Crystals of space group R-3m: band gaps

Below are the band gaps of 8 crystals of space group R-3m. None of these numbers are measured. They come from HSE06 calculations done in the unnamed plane-wave code. All structures used here come from an earlier relaxation with PBEsol. The mean atomic mass column comes from the chemical formula alone, not from the calculations.

```
crystal   mean atomic mass (u)  band gap (eV)
LiGaO2                   27.17            5.8
NaCoO2                   28.48            4.1
LiAlO2                   16.48            8.3
AgSn2                   115.10            0.0
LiInO2                   38.44            3.9
Zr3HfO8                  48.35            5.1
SrMnF6                   32.07            5.1
Ni3Sn2S2                 68.23            0.0
```

The series LiAlO2 8.3 eV, LiGaO2 5.8 eV, LiInO2 3.9 eV changes one element down a group, and the band gap decreases each time. In most cases, a crystal whose band gap is larger has a mean atomic mass that is lower.

The trend does not hold everywhere. Zr3HfO8 has a larger band gap than NaCoO2 (5.1 eV vs. 4.1 eV), and still its mean atomic mass (48.35 u) is higher than that of NaCoO2 (28.48 u). Splitting the table helps here: the 5 crystals that contain oxygen average 5.4 eV in band gap, the others 1.7 eV.